The values of Debye temperature, Poisson's ratio and Young's modulus shown here for 6 crystals of three elements come from PBEsol calculations carried out in VASP.

| crystal | structure | elastic Debye temperature (K) | Poisson's ratio | Young's modulus (GPa) |
|---|---|---|---|---|
| Sn2SO3 | R-3m | 380.9 | 0.2538 | 115 |
| YCuAs2 | P4/nmm | 364.1 | 0.2570 | 146 |
| MgZnO2 | I4_1/amd | 659.1 | 0.2704 | 239 |
| TiCo2Sn | Heusler | 431.6 | 0.3043 | 218 |
| AlIn2Bi3 | P3m1 | 154.7 | 0.3150 | 42 |
| NbSiC2 | P-4m2 | 445.0 | 0.3929 | 127 |

Broadly speaking, crystals whose Debye temperature is higher mostly have a higher Young's modulus too. Comparing Sn2SO3 and YCuAs2 shows an exception. The Debye temperature is higher for Sn2SO3 (380.9 K) than for YCuAs2 (364.1 K). The Young's modulus, however, is lower for Sn2SO3 (115 GPa) than for YCuAs2 (146 GPa). In this set, AlIn2Bi3 has the lowest Young's modulus, at 42 GPa, and MgZnO2 the highest Young's modulus, at 239 GPa.